### Overview of lattice parameter a and shear modulus in crystals of space group Fm-3m that contain chlorine

The table lists the lattice parameter a and shear modulus of 8 crystals of space group Fm-3m that contain chlorine, calculated with PBE in CP2K.

| crystal | a (Å) | shear modulus (GPa) |
|---|---|---|
| K2WCl6 | 9.99 | 6.43 |
| K2ReCl6 | 10.07 | 6.67 |
| K2AlAgCl6 | 10.17 | 9.50 |
| Rb2WCl6 | 10.21 | 5.54 |
| K2InAgCl6 | 10.52 | 7.53 |
| Li6HgCl8 | 10.53 | 14.84 |
| Cs2AgAsCl6 | 10.60 | 9.87 |
| Cs2WCl6 | 10.62 | 4.32 |

The data give no clear connection between lattice parameter a and shear modulus. Across the table, Cs2WCl6 is at the top end of the lattice parameter a range with 10.62 Å, and K2WCl6 is at the bottom end with 9.99 Å.